Here are the formation energy, longitudinal speed of sound and elastic constant C33 of 6 crystals that contain vanadium, as obtained from SevenNet-l3i5 calculations with SevenNet 0.13.0.

| crystal | structure | formation energy (eV/atom) | longitudinal speed of sound (km/s) | C33 (GPa) |
|---|---|---|---|---|
| NbV3 | P4/mmm | 0.0535 | 5.828 | 254 |
| V2Mn | CdI2 type | −0.1377 | 6.116 | 282 |
| V3Mo | P4/mmm | −0.0561 | 5.811 | 284 |
| TiVMnFe | P4mm | −0.3612 | 5.857 | 299 |
| VMoC | P3m1 | −0.3032 | 6.363 | 307 |
| Nb2VCN2 | I4mm | −0.7822 | 7.571 | 550 |

Of all entries, NbV3 has the highest formation energy (0.0535 eV/atom), while the formation energy of Nb2VCN2 is lowest (−0.7822 eV/atom). There is a tendency for the elastic constant C33 to be lower where the formation energy is higher. V3Mo and V2Mn go against this: the formation energy of V3Mo is higher (−0.0561 eV/atom against −0.1377 eV/atom), yet its elastic constant C33 is higher (284 GPa against 282 GPa).